The following table reports calculated values of the surface energy and mean nearest-neighbour distance for 8 films that contain gallium, obtained at the SevenNet-l3i5 level in SevenNet.

```
crystal          crystal structure    film  surface energy (J/m²)  mean nearest-neighbour distance (Å)
Al4GaSb5(100)                 Imm2   4.4 Å                   0.42                                2.645
AlGaSbAs(11-20)               P3m1   6.3 Å                   0.44                                2.516
Al2Ga3As5(100)               I-4m2   4.0 Å                   0.49                                2.423
AlGa2In3P6(100)                 C2  12.0 Å                   0.62                                2.421
AlGaIn2P4(010)                  Cm   6.1 Å                   0.70                                2.414
MnGaNi2(100)                I4/mmm   7.5 Å                   1.57                                2.502
Ti2GaC(10-10)             P6_3/mmc   7.9 Å                   2.09                                2.241
Sc4AlGaN6(010)                C2/m  13.8 Å                   2.14                                2.115
```

In most of these crystals a larger mean nearest-neighbour distance is matched by a lower surface energy, although this holds as a tendency rather than a rule. One departure from the trend concerns MnGaNi2(100) and AlGa2In3P6(100). Although the mean nearest-neighbour distance of MnGaNi2(100) is larger, at 2.502 Å compared with 2.421 Å, its surface energy is higher, 1.57 J/m² against 0.62 J/m². Although the mean nearest-neighbour distances of AlGaSbAs(11-20) (2.516 Å) and MnGaNi2(100) (2.502 Å) are almost equal, their surface energies differ markedly, at 0.44 J/m² and 1.57 J/m². Of the crystals in the table, Al4GaSb5(100) has the largest mean nearest-neighbour distance, at 2.645 Å, while Sc4AlGaN6(010) has the smallest, at 2.115 Å.